Band gaps for a set of crystals that contain carbon

The table lists band gaps for 7 crystals that contain carbon, calculated with PBE+D3(BJ) in Quantum ESPRESSO. Relaxation of the structures had been done earlier, with PBEsol. The mean atomic mass is not a calculated result but follows from the formula.

| crystal | band gap (eV) | mean atomic mass (u) |
|---|---|---|
| SiC5 (P3m1) | 1.159 | 14.7 |
| CuAsC2O6 (R-3) | 0.913 | 25.8 |
| KLaC2O6 (Pmn2_1) | 3.937 | 29.8 |
| Si3GeSnC3 (Cm) | 0.000 | 39.0 |
| CuBiC2O6 (R-3) | 1.093 | 39.3 |
| K6SeC (R-3m) | 0.000 | 40.7 |
| LaC2 (I4/mmm) | 0.000 | 54.3 |

The 3 crystals that contain oxygen have a mean band gap of 1.981 eV, the others one of 0.290 eV. In this table, a higher mean atomic mass usually comes with a smaller band gap. The tendency fails for KLaC2O6 compared with SiC5. Its mean atomic mass is higher (29.8 u against 14.7 u), but its band gap is larger (3.937 eV against 1.159 eV).